## Table of electron affinity and ionisation energy across films that contain sodium

For 10 films that contain sodium we calculated the electron affinity and ionisation energy with SCAN, using VASP 6.6.1. The results are collected in the table below. The structures used here were first relaxed with r2SCAN. The tabulated values were then calculated on those fixed structures.

\begin{tabular}{lrrrr}
\hline
crystal & crystal structure & film & electron affinity (eV) & ionisation energy (eV) \\
\hline
NaIO4(001) & I4\_1/a & 11.7 Å & 6.1 & 8.7 \\
NaReO4(001) & I4\_1/a & 8.7 Å & 4.6 & 8.5 \\
NaLaTe2(10-10) & R-3m & 7.9 Å & 3.6 & 5.5 \\
NaAgCl2(001) & – & 11 Å, Na at the surface & 2.7 & 5.0 \\
NaSbO2(001) & C2/c & 8.7 Å & 2.6 & 4.8 \\
NaHO(010) & P2\_1/m & 5.1 Å & 1.4 & 4.5 \\
NaBeAs(11-20) & P6\_3/mmc & 3.8 Å & 2.3 & 4.3 \\
Na2PtC2(11-20) & P-3m1 & 6.8 Å & 3.7 & 3.8 \\
NaLaO2(11-20) & R-3m & 5.4 Å & 1.2 & 3.5 \\
Na3Sb(0001) & P6\_3/mmc & 9.5 Å & 1.9 & 2.9 \\
\hline
\end{tabular}

Of the crystals listed, NaIO4(001) has the highest ionisation energy (8.7 eV) and Na3Sb(0001) has the lowest ionisation energy (2.9 eV). The table shows a positive tendency between electron affinity and ionisation energy. A larger electron affinity mostly comes with a higher ionisation energy. Na2PtC2(11-20) and NaSbO2(001) go against this tendency. The electron affinity of Na2PtC2(11-20) (3.7 eV) is larger than that of NaSbO2(001) (2.6 eV), yet its ionisation energy (3.8 eV) is lower than the ionisation energy of NaSbO2(001) (4.8 eV).